The table gives mean nearest-neighbour distance and Fermi velocity for 6 crystals that contain palladium, calculated with LDA in Quantum ESPRESSO.

| crystal | structure | mean nearest-neighbour distance (Å) | mean Fermi velocity (×10⁵ m/s) |
|---|---|---|---|
| HgPd | P4/mmm | 2.8076 | 9.898 |
| Li2CdPd | Heusler | 2.6137 | 9.288 |
| HfGaPd2 | Heusler | 2.7205 | 4.497 |
| CdPdO2 | P4/mmm | 2.1189 | 3.753 |
| CoPd | P4/mmm | 2.5853 | 3.256 |
| CuPd | CsCl type | 2.5383 | 3.197 |

Crystals with a higher Fermi velocity mostly have a larger mean nearest-neighbour distance as well. Li2CdPd and HfGaPd2 go against this tendency. The Fermi velocity of Li2CdPd is 9.288 ×10⁵ m/s and that of HfGaPd2 is 4.497 ×10⁵ m/s, but the mean nearest-neighbour distance of Li2CdPd, 2.6137 Å, is smaller than that of HfGaPd2, 2.7205 Å. At the ends of the Fermi velocity range stand CuPd, with 3.197 ×10⁵ m/s, and HgPd, with 9.898 ×10⁵ m/s.